Below are the formation energy and density for 8 crystals that contain lithium, calculated with PBEsol as implemented in GPAW.

```
crystal     structure  formation energy (eV/atom)  density (g/cm³)
Na5Li3O4        P-43m                      −1.339            2.268
Li3InSe2         Cmme                      −0.620            2.763
Li2Br3           R-3c                      −1.206            3.747
Li6Ga5Cd         P3m1                      −0.333            4.536
LiIn            Fd-3m                      −0.312            5.228
NaLiIn2Te4       I422                      −0.519            5.532
Li2CdSn       Heusler                      −0.337            5.610
LiGa3Hg3Bi       P4mm                      −0.069            9.938
```

Of all the entries, LiGa3Hg3Bi shows the highest density (9.938 g/cm³) and Na5Li3O4 the lowest (2.268 g/cm³). There is a general tendency for the density to be higher where the formation energy is higher, with some exceptions. One pair that goes against the trend is Li6Ga5Cd and NaLiIn2Te4. The formation energy is −0.333 eV/atom for Li6Ga5Cd and −0.519 eV/atom for NaLiIn2Te4, while the density is 4.536 g/cm³ and 5.532 g/cm³, so the density of Li6Ga5Cd is lower despite its higher formation energy.